**Crystals of space group P2_1 that contain tin and their density, lattice parameter a and band gap**

For 9 crystals of space group P2_1 that contain tin we ran PBEsol calculations in VASP 6.6.1. The table shows the resulting density, lattice parameter a and band gap. The mean atomic mass column is not computed by the method. It is fixed by the formula of each crystal.

```
crystal,density (g/cm³),a (Å),mean atomic mass (u),band gap (eV)
CaLiSnHO4,3.9,5.4978,28.84,2.6
SnCO4,4.7,4.9320,32.45,1.7
BaSrSn2O4,5.9,5.1628,65.80,1.6
SiGe4Sn,5.1,7.0324,72.89,0.0
SiSn,5.3,6.2686,73.40,0.0
Ge5Sn,6.1,6.0078,80.31,0.2
Ru2SiSn,9.6,4.8854,87.23,0.0
FeCoSn2,9.5,4.9773,88.05,0.0
CuAgPdSn,10.4,4.8661,99.14,0.0
```

The highest density in the table belongs to CuAgPdSn (10.4 g/cm³). The lowest density belongs to CaLiSnHO4 (3.9 g/cm³). Crystals with a higher density tend to have a higher mean atomic mass as well, though not in every case.

An example that breaks the pattern: BaSrSn2O4 (density 5.9 g/cm³, mean atomic mass 65.80 u) and SiGe4Sn (density 5.1 g/cm³, mean atomic mass 72.89 u). Although the density of BaSrSn2O4 is higher, its mean atomic mass is lower. Although SiGe4Sn has the heavier atoms, it is the less dense of the two. Its volume per atom of 23.898 Å³, against 18.370 Å³ for BaSrSn2O4, more than makes up for the extra mass. Averaged over the 3 crystals that contain oxygen, the density is 4.8 g/cm³, compared with 7.7 g/cm³ for the rest.